Using the unnamed code with PBEsol, we calculated the Young's modulus, elastic constant C13 and density of states near the Fermi level of 7 crystals of space group I4/mmm that contain rhodium. Here are the numbers. Unlike the other columns, the mean atomic mass is simply worked out from the formula.

```
crystal     mean atomic mass (u)  Young's modulus (GPa)  C13 (GPa)  DOS within 0.2 eV of the Fermi level (states/eV per atom)
Al4Co2RhRu                 53.72                 316.06      126.9                                                       0.28
NiAgRh2                    93.10                 202.87      172.8                                                       1.46
Ta2CuRh                   132.09                 158.30      176.8                                                       0.81
Cu2PtRh                   106.27                 179.29      204.6                                                       1.52
VRh8                       97.14                 419.69      214.5                                                       1.09
PtRhRu2                   125.03                 482.73      224.3                                                       1.20
PtRhIr2                   170.61                 458.62      249.0                                                       1.25
```

Crystals with a higher mean atomic mass tend to have a higher elastic constant C13 as well, though not in every case. The trend does not hold for Ta2CuRh and VRh8. The mean atomic mass is 132.09 u for Ta2CuRh and 97.14 u for VRh8, while the elastic constant C13 is 176.8 GPa for Ta2CuRh, which is lower than the 214.5 GPa of VRh8. If we take only the 3 crystals that contain platinum, the mean elastic constant C13 is 226.0 GPa. For the rest it is 172.8 GPa.